Ionisation energy, band gap and electron affinity for a set of films that contain aluminium

Calculated ionisation energy, band gap and electron affinity are given for 10 films that contain aluminium, using revTPSS as implemented in VASP 6.6.1. Before the present calculations, each structure was relaxed with r2SCAN.

<table>
<tr><th>crystal</th><th>crystal structure</th><th>film</th><th>ionisation energy (eV)</th><th>band gap (eV)</th><th>electron affinity (eV)</th></tr>
<tr><td>AlP(11-20)</td><td>wurtzite</td><td>3.9 Å</td><td>6.03</td><td>2.351</td><td>3.7</td></tr>
<tr><td>Al4SbAsP2(11-20)</td><td>R3m</td><td>4.1 Å</td><td>5.72</td><td>2.068</td><td>3.6</td></tr>
<tr><td>Al2GaAs2P(010)</td><td>Imm2</td><td>5.9 Å</td><td>5.42</td><td>0.518</td><td>4.9</td></tr>
<tr><td>AlGa4Sb5(100)</td><td>Imm2</td><td>8.7 Å</td><td>4.62</td><td>0.670</td><td>4.0</td></tr>
<tr><td>Sc3AlInN5(010)</td><td>Imm2</td><td>6.7 Å</td><td>3.88</td><td>0.959</td><td>2.9</td></tr>
<tr><td>AlSiP3(001)</td><td>Pnma</td><td>12.1 Å</td><td>5.19</td><td>0.572</td><td>4.6</td></tr>
<tr><td>Al3In2P5(11-20)</td><td>R3m</td><td>8.0 Å</td><td>5.54</td><td>1.432</td><td>4.1</td></tr>
<tr><td>Al4GaSb5(010)</td><td>Imm2</td><td>10.9 Å</td><td>4.80</td><td>0.557</td><td>4.2</td></tr>
<tr><td>AlInSbP(11-20)</td><td>R3m</td><td>10.7 Å</td><td>5.05</td><td>0.841</td><td>4.2</td></tr>
<tr><td>AlN(10-10)</td><td>wurtzite</td><td>8.1 Å</td><td>5.59</td><td>2.702</td><td>2.9</td></tr>
</table>

Where the electron affinity is larger, the band gap is usually smaller. Compared with Sc3AlInN5(010), AlP(11-20) has a larger electron affinity (3.7 eV versus 2.9 eV) and yet a larger band gap (2.351 eV versus 0.959 eV). On average, electron affinity is 4.2 eV for the 6 crystals that contain phosphorus and 3.5 eV for the rest.